The entries of the following table give the density, Fermi velocity and volume per atom of 7 crystals that contain tellurium, as computed with vdW-DF-cx in SIESTA 5.4.2. Unlike the other columns, the mean atomic mass does not come from the calculations. It is fixed by the formula of each crystal.

```json
[
  {"crystal": "SnTe2 (CdI2 type)", "density (g/cm³)": 6.6, "mean Fermi velocity (×10⁵ m/s)": 9.10, "volume per atom (Å³)": 31.51, "mean atomic mass (u)": 124.6},
  {"crystal": "InSnTe2 (P4/mmm)", "density (g/cm³)": 6.5, "mean Fermi velocity (×10⁵ m/s)": 5.94, "volume per atom (Å³)": 31.42, "mean atomic mass (u)": 122.2},
  {"crystal": "ZnSnTe2 (P4mm)", "density (g/cm³)": 6.1, "mean Fermi velocity (×10⁵ m/s)": 5.66, "volume per atom (Å³)": 30.14, "mean atomic mass (u)": 109.8},
  {"crystal": "CuGeAsTe (R3m)", "density (g/cm³)": 5.6, "mean Fermi velocity (×10⁵ m/s)": 4.35, "volume per atom (Å³)": 25.24, "mean atomic mass (u)": 84.7},
  {"crystal": "PtTe (R-3m)", "density (g/cm³)": 11.6, "mean Fermi velocity (×10⁵ m/s)": 7.46, "volume per atom (Å³)": 23.02, "mean atomic mass (u)": 161.3},
  {"crystal": "PtTeS (P3m1)", "density (g/cm³)": 9.5, "mean Fermi velocity (×10⁵ m/s)": 4.81, "volume per atom (Å³)": 20.74, "mean atomic mass (u)": 118.2},
  {"crystal": "GaSnTe2 (P4/mmm)", "density (g/cm³)": 6.3, "mean Fermi velocity (×10⁵ m/s)": 5.70, "volume per atom (Å³)": 29.37, "mean atomic mass (u)": 110.9}
]
```

- At 9.10 ×10⁵ m/s, the Fermi velocity of SnTe2 is highest among these crystals, and at 4.35 ×10⁵ m/s, that of CuGeAsTe is lowest.
- On the whole, the Fermi velocity follows the mean atomic mass, with crystals of higher mean atomic mass mostly showing a higher Fermi velocity.
- A counterexample is provided by PtTe, whose mean atomic mass of 161.3 u is higher than the 124.6 u of SnTe2, while its Fermi velocity of 7.46 ×10⁵ m/s is lower than that of SnTe2, which is 9.10 ×10⁵ m/s.